# Calculated work function and net spin moment per atom for films that contain cobalt

All values in the table are calculated results: the work function and net spin moment per atom of 6 films that contain cobalt, obtained with r2SCAN in the unnamed code. The structures we used were relaxed beforehand with a different method, PBEsol.

```
crystal,crystal structure,film,work function (eV),net moment per atom (μB)
FeCo2Pt(110),Pmmm,6.3 Å,5.1,1.8
FeCo(110),CsCl type,4.0 Å,4.7,2.4
MnCoNiPd(110),Pmm2,4.2 Å,4.7,1.8
CoRh(001),C2/m,11.8 Å,4.7,1.4
ThCo2Si2(100),I4/mmm,4.0 Å,4.1,0.0
La2Co3(110),Cmce,4.3 Å,2.2,0.5
```

Most of the time, the crystals whose net spin moment per atom is larger are also the ones whose work function is larger. One case that goes against this is FeCo(110) compared with FeCo2Pt(110). With a net spin moment per atom of 2.4 μB against 1.8 μB, FeCo(110) has the larger net spin moment per atom, but its work function of 4.7 eV is smaller than the 5.1 eV of FeCo2Pt(110).